For 12 crystals that contain germanium, I ran PBE calculations in PySCF 2.15.1 and collected the density of states near the Fermi level and Fermi velocity in the table below. All geometries come from an earlier relaxation with PBEsol. The mean atomic mass is given by the composition, so it does not come out of the calculations.

```
crystal    structure  DOS within 0.2 eV of the Fermi level (states/eV per atom)  mean atomic mass (u)  mean Fermi velocity (×10⁵ m/s)
GePb       NiAs type                                                      0.505                   140                           10.81
Pt2SiGe         P4mm                                                      0.157                   123                            7.89
TaNbGe          P3m1                                                      0.515                   115                            4.38
TaGe2Sb          R3m                                                      0.547                   112                            3.90
La2SiGe         Amm2                                                      0.822                    95                            3.24
PdGe           I-4m2                                                      0.510                    90                            6.57
ZrGe       rock salt                                                      0.245                    82                            4.72
MoGe2         I4/mmm                                                      0.229                    80                            4.12
CdGeAsP          R3m                                                      0.346                    73                            3.94
FeGe        P6_3/mmc                                                      0.930                    64                            3.05
FeGe     zinc blende                                                      1.598                    64                            2.54
Sc2SiGe         Amm2                                                      0.499                    48                            4.39
```

The Fermi velocity and the density of states near the Fermi level tend to move in opposite directions in this table. An exception to this is GePb compared with MoGe2. Its Fermi velocity is higher (10.81 ×10⁵ m/s against 4.12 ×10⁵ m/s), and still its density of states near the Fermi level (0.505 states/eV per atom) is higher than that of MoGe2 (0.229 states/eV per atom).